We ran PBE calculations in VASP for 7 crystals with the half-Heusler structure that contain antimony. The table gives the resulting degree of spin polarisation near the Fermi level, maximum atomic spin moment and lattice parameter a for each of them.

```
crystal,degree of spin polarisation (%),max. spin moment of an atom (μB),a (Å)
MnPdSb,48.80,3.92,6.2177
MnCoSb,85.58,3.21,5.8187
TiFeSb,72.36,1.24,5.9590
MnCuSb,28.22,3.96,6.0880
MnPtSb,65.22,3.87,6.2287
MnAuSb,35.43,4.15,6.4454
MnNiSb,94.41,3.69,5.9090
```

MnAuSb stands out with the largest lattice parameter a in the table (6.4454 Å), and MnCoSb has the smallest lattice parameter a (5.8187 Å). Crystals with a larger maximum atomic spin moment mostly have a larger lattice parameter a as well, though the trend is not strict.

Not every crystal fits, though. MnCuSb has a maximum atomic spin moment of 3.96 μB against 3.87 μB for MnPtSb, but its lattice parameter a, at 6.0880 Å, is smaller than the 6.2287 Å of MnPtSb. A clean group trend shows up in MnNiSb 5.9090 Å, MnPdSb 6.2177 Å, MnPtSb 6.2287 Å. As one element moves down its group, the lattice parameter a goes up each time.